Listed here are 12 crystals of space group Pmmm that contain platinum together with their net spin moment per atom and lattice parameter a, each calculated with PBEsol in Quantum ESPRESSO.

```
crystal      net moment per atom (μB)   a (Å)
Fe2CoPt                         1.843  2.6301
MnFe3Ni2Pt2                     1.732  3.5614
MnCoNiPt                        1.154  3.5878
AlCoNiPt                        0.447  3.6071
FeNiPdPt                        1.179  3.6157
MnFeNiPt                        0.000  3.6394
Mn3Ni7PdPt                      1.196  3.6443
MnFe3Pd2Pt2                     1.686  3.6559
Fe2CoNi2Pt3                     1.294  3.7109
MnFe2Ni2Pt3                     1.471  3.7340
Ni3Pd2Pt3                       0.427  3.7921
Fe2Ni2PdPt3                     1.187  3.8036
```

The largest lattice parameter a in the table belongs to Fe2Ni2PdPt3, at 3.8036 Å. The smallest belongs to Fe2CoPt, at 2.6301 Å. The net spin moment per atom and the lattice parameter a do not appear to be related in any clear way here.